The table below holds the elastic constant C12, mean nearest-neighbour distance and minimum optical phonon frequency of 9 crystals that contain copper, obtained from MACE-MPA-0 calculations performed in MACE.

```
crystal,structure,C12 (GPa),mean nearest-neighbour distance (Å),min. optical phonon at Γ (cm⁻¹)
Cu2AuSb,F-43m,110.23,2.81,57.28
AlCu2W,Heusler,190.72,2.59,162.18
KCuO,half-Heusler,14.16,2.56,47.57
AlCu2Ir,P4/mmm,175.98,2.56,143.88
GaCuPtAs,P3m1,89.76,2.56,67.45
Fe3Cu3Sn2,P-6m2,89.02,2.54,83.76
Mg4CuO5,I4/m,113.57,2.11,184.99
AlGa3Cu4O8,P-3m1,75.60,1.90,32.04
Cu3PO4F3,R3,18.66,1.74,54.72
```

Mg4CuO5 has the highest minimum optical phonon frequency in the table at 184.99 cm⁻¹, while AlGa3Cu4O8 has the lowest at 32.04 cm⁻¹. Crystals with a higher elastic constant C12 tend to have a higher minimum optical phonon frequency as well. Cu2AuSb departs from this trend: its elastic constant C12 of 110.23 GPa exceeds the 89.02 GPa of Fe3Cu3Sn2, yet its minimum optical phonon frequency of 57.28 cm⁻¹ is lower than the 83.76 cm⁻¹ of Fe3Cu3Sn2.